### Crystals of space group Fm-3m that contain oxygen compared by minimum direct gaps

We calculated the minimum direct gaps of 10 crystals of space group Fm-3m that contain oxygen with PBEsol, using CP2K 2026.2, and list them in the table. All structures had been relaxed with r2SCAN before the properties were calculated with a different method. The column with the mean atomic mass comes from the formula of each crystal, not from the calculations.

```
crystal    minimum direct gap (eV)  mean atomic mass (u)
Sr2HfSiO6                      4.2                    48
Sr2HfSnO6                      3.9                    57
Sr6HfO8                        3.6                    55
Sr6TiO8                        3.3                    47
BaZr2PbO6                      3.2                    62
BaCaZr2O6                      3.1                    46
Sr2TiSnO6                      3.1                    44
Ba2TiSnO6                      3.0                    54
Ca3WO6                         2.9                    40
BaSrTi2O6                      1.7                    42
```

The minimum direct gap ranges from 1.7 eV for BaSrTi2O6 up to 4.2 eV for Sr2HfSiO6. On the whole, the mean atomic mass is higher where the minimum direct gap is larger, although the rule is not strict. One exception is Sr2HfSiO6, which has a larger minimum direct gap than BaZr2PbO6 (4.2 eV against 3.2 eV) but a lower mean atomic mass (48 u against 62 u). The mean minimum direct gap is 3.9 eV for the 3 crystals that contain hafnium and 2.9 eV for those that do not.